Each row gives maximum shift of a host atom and outward shift of the neighbours for one of 12 point defects in crystals that contain tellurium. The values come from PBEsol calculations in the unnamed plane-wave code.

```
crystal	crystal structure	defect	max. shift of a host atom (Å)	mean outward shift of neighbours (Å)
GeSn4Te2S3	Cm	Sn vacancy (site 3 of 4), cell of 29 atoms	0.19	0.17
TiTeS	–	Te-on-Ti antisite, sheet, cell of 36 atoms	0.30	0.17
LiInTe2	P4/mmm	Te vacancy (next to 4 In and 2 Li), cell of 31 atoms	0.14	0.11
Zn4TeSe3	R3m	Zn-on-Se antisite (site 3 of 3), cell of 32 atoms	0.07	0.04
Re3SnTe4S4	R3m	Sn-on-Te antisite (next to 2 Re and 1 Sn), cell of 24 atoms	0.25	0.01
Pb4TeSe3	Cmmm	Se-on-Pb antisite (next to 4 Se and 2 Te), cell of 32 atoms	0.25	-0.01
LaNdTe6	–	Nd vacancy, sheet, cell of 31 atoms	0.15	-0.04
Ge2BiSbTe5	Cm	Sb-on-Bi antisite, cell of 36 atoms	0.07	-0.05
GeSn4Te5	R-3m	Sn-on-Te antisite (site 3 of 3), cell of 30 atoms	0.16	-0.13
ZnCdHg2Te4	I-4	Zn-on-Hg antisite (site 2 of 2), cell of 32 atoms	0.15	-0.14
HgCdTe2	Cm	Hg vacancy (site 2 of 3), cell of 35 atoms	0.34	-0.32
MgZn4Te5	R3m	Te vacancy (site 3 of 5), cell of 29 atoms	0.54	-0.38
```

Of the crystals listed, 3 contain sulfur. Their mean outward shift of the neighbours is 0.12 Å, against -0.10 Å for the others. We find no clear trend of the maximum shift of a host atom with the outward shift of the neighbours in this set.